Calculated elastic constant C11, density and shear modulus of crystals of two elements

Using CP2K 2026.2 at the PBE+D3 level, we obtained the elastic constant C11, density and shear modulus of 9 crystals of two elements, as listed below.

| crystal | structure | C11 (GPa) | density (g/cm³) | shear modulus (GPa) |
|---|---|---|---|---|
| LaIn3 | Cu3Au type | 91.9 | 7.48 | 30.3 |
| LaAs | rock salt | 163.7 | 6.09 | 42.3 |
| BaO | rock salt | 127.4 | 5.91 | 37.7 |
| SrO | rock salt | 178.3 | 4.99 | 59.0 |
| P2Se3 | R-3m | 127.0 | 4.69 | 24.9 |
| Ba2S3 | I4_1md | 66.5 | 4.18 | 14.3 |
| GaH3 | Fd-3m | 64.9 | 2.42 | 29.3 |
| NaCl | rock salt | 50.8 | 2.12 | 15.3 |
| KCl | rock salt | 35.2 | 1.90 | 9.1 |

With few exceptions, the elastic constant C11 is higher where the density is higher. Exceptions do occur. LaIn3 has a higher density than SrO (7.48 g/cm³ against 4.99 g/cm³), yet its elastic constant C11 is lower (91.9 GPa against 178.3 GPa).